Calculated values of the Poisson's ratio, longitudinal speed of sound and mean nearest-neighbour distance follow for 19 crystals of space group R32. The method is SevenNet-0, and the program is SevenNet 0.13.0. The column of mean atomic mass is derived from the formula and is not a result of the calculations.

| crystal | mean atomic mass (u) | Poisson's ratio | longitudinal speed of sound (km/s) | mean nearest-neighbour distance (Å) |
|---|---|---|---|---|
| NaLi3Ta4O12 | 47.98 | 0.238 | 5.78 | 2.0183 |
| Na3LiTa4O12 | 49.58 | 0.281 | 5.64 | 2.0639 |
| ScAl3O6 | 22.19 | 0.289 | 9.58 | 1.9207 |
| ScAlO3 | 23.99 | 0.307 | 9.04 | 1.9721 |
| YAlO3 | 32.78 | 0.307 | 7.54 | 2.0259 |
| AlInO3 | 37.96 | 0.317 | 6.95 | 1.9913 |
| ScGaO3 | 32.54 | 0.323 | 7.71 | 2.0166 |
| Ba3Cu3SiGe2 | 86.22 | 0.323 | 3.43 | 2.7998 |
| RbZn2BBr2O3 | 48.32 | 0.323 | 3.57 | 1.9847 |
| ScInO3 | 41.55 | 0.334 | 6.62 | 2.1212 |
| ScIn3O6 | 48.54 | 0.338 | 6.10 | 2.1307 |
| Ba3Cd3SiGe2 | 102.51 | 0.339 | 3.36 | 3.0126 |
| Sc2GaInO6 | 37.04 | 0.340 | 6.98 | 2.0599 |
| InFeO3 | 43.73 | 0.344 | 6.31 | 2.0824 |
| ZnSnO3 | 46.42 | 0.379 | 5.66 | 2.0568 |
| Zr3Nb3Hg2 | 119.20 | 0.383 | 3.85 | 2.8071 |
| CdSnS3 | 65.46 | 0.402 | 4.25 | 2.5836 |
| Cr3Pt2W3 | 137.21 | 0.410 | 4.64 | 2.5042 |
| Nb3Pt2Mo3 | 119.59 | 0.415 | 4.91 | 2.6243 |

Highest value of Poisson's ratio: Nb3Pt2Mo3, 0.415. Lowest value: NaLi3Ta4O12, 0.238. In most cases, a crystal whose Poisson's ratio is higher also has a larger mean nearest-neighbour distance. ZnSnO3 and Ba3Cu3SiGe2 run against this tendency. ZnSnO3 has the higher Poisson's ratio, 0.379 against 0.323, but its mean nearest-neighbour distance, 2.0568 Å, is smaller than the 2.7998 Å of Ba3Cu3SiGe2. Another counterexample: the Poisson's ratio is higher for RbZn2BBr2O3 (0.323) than for Na3LiTa4O12 (0.281), whereas the mean nearest-neighbour distance is smaller for RbZn2BBr2O3 (1.9847 Å) than for Na3LiTa4O12 (2.0639 Å). The values ScAlO3 0.307, ScGaO3 0.323, ScInO3 0.334 show the Poisson's ratio rising at every step down the group.